Table of mean nearest-neighbour distance, density and minimum direct gap for crystals of four elements

We consider 9 crystals of four elements. Their mean nearest-neighbour distance, density and minimum direct gap were calculated with CP2K at the optB88-vdW level and are listed below. The mean atomic mass follows from the formula and is therefore not a calculated result.

```json
[
  {"crystal": "Cs2NaAlCl6 (Fm-3m)", "mean atomic mass (u)": 52.8, "mean nearest-neighbour distance (Å)": 2.65, "density (g/cm³)": 3.252, "minimum direct gap (eV)": 4.0},
  {"crystal": "AlGa2As2P (I-4m2)", "mean atomic mass (u)": 57.9, "mean nearest-neighbour distance (Å)": 2.44, "density (g/cm³)": 4.202, "minimum direct gap (eV)": 0.9},
  {"crystal": "CsSnI2Br (Pmmm)", "mean atomic mass (u)": 117.1, "mean nearest-neighbour distance (Å)": 3.30, "density (g/cm³)": 4.325, "minimum direct gap (eV)": 1.8},
  {"crystal": "ZnCd2C3N6 (C2/m)", "mean atomic mass (u)": 34.2, "mean nearest-neighbour distance (Å)": 1.51, "density (g/cm³)": 4.472, "minimum direct gap (eV)": 2.4},
  {"crystal": "GeSn3Se3S5 (Pm)", "mean atomic mass (u)": 68.8, "mean nearest-neighbour distance (Å)": 2.61, "density (g/cm³)": 4.740, "minimum direct gap (eV)": 0.4},
  {"crystal": "ZnAg2SiSe4 (I-4)", "mean atomic mass (u)": 78.1, "mean nearest-neighbour distance (Å)": 2.44, "density (g/cm³)": 5.176, "minimum direct gap (eV)": 0.7},
  {"crystal": "SiGeSnN4 (Cm)", "mean atomic mass (u)": 39.4, "mean nearest-neighbour distance (Å)": 1.93, "density (g/cm³)": 5.999, "minimum direct gap (eV)": 0.9},
  {"crystal": "SrCaHf2O6 (P4/mmm)", "mean atomic mass (u)": 58.1, "mean nearest-neighbour distance (Å)": 2.21, "density (g/cm³)": 7.024, "minimum direct gap (eV)": 4.2},
  {"crystal": "Bi4BrCl3O4 (Amm2)", "mean atomic mass (u)": 90.5, "mean nearest-neighbour distance (Å)": 2.62, "density (g/cm³)": 7.431, "minimum direct gap (eV)": 2.4}
]
```

On the whole, the crystals with the larger mean nearest-neighbour distance are also those with the higher mean atomic mass. Cs2NaAlCl6 and ZnAg2SiSe4 form an exception: with mean nearest-neighbour distance values of 2.65 Å and 2.44 Å, the mean atomic mass of Cs2NaAlCl6 (52.8 u) is lower than that of ZnAg2SiSe4 (78.1 u). Cs2NaAlCl6 (mean nearest-neighbour distance 2.65 Å, mean atomic mass 52.8 u) and Bi4BrCl3O4 (mean nearest-neighbour distance 2.62 Å, mean atomic mass 90.5 u) agree closely in the first property and differ clearly in the second.